# Calculated values for crystals that contain selenium, density of states near the Fermi level, band gap and mean nearest-neighbour distance

This memo covers 9 crystals that contain selenium. Their density of states near the Fermi level, band gap and mean nearest-neighbour distance come from r2SCAN+rVV10 calculations run in VASP 6.6.1 and are given in the table that follows. The mean atomic mass in the table is not a calculated result. It follows directly from the formula.

```
crystal    structure  mean atomic mass (u)  DOS within 0.2 eV of the Fermi level (states/eV per atom)  band gap (eV)  mean nearest-neighbour distance (Å)
ZrSe         WC type                 85.10                                                      0.087            0.0                                2.744
Sn3TeSe5        P3m1                 97.62                                                      0.124            0.0                                2.746
Ga2TeSe2         R3m                 85.00                                                      0.254            0.0                                2.622
PtTeSe          P3m1                133.88                                                      0.287            0.0                                2.608
MoSnSe2S2         Pm                 72.79                                                      0.290            0.0                                2.482
PdPtSe2          R3m                114.86                                                      0.514            0.0                                2.442
NbWTeSe3        P3m1                106.88                                                      0.533            0.0                                2.601
AlPSe3           R-3                 58.97                                                      0.540            0.0                                2.394
PdMoSe4         P2/m                 86.38                                                      0.611            0.0                                2.525
```

In most rows, a larger mean nearest-neighbour distance is paired with a lower density of states near the Fermi level. Treat this as a tendency, not a rule. When NbWTeSe3 and MoSnSe2S2 are compared, the tendency is reversed: NbWTeSe3 has the larger mean nearest-neighbour distance, 2.601 Å against 2.482 Å, yet its density of states near the Fermi level is higher, 0.533 states/eV per atom against 0.290 states/eV per atom.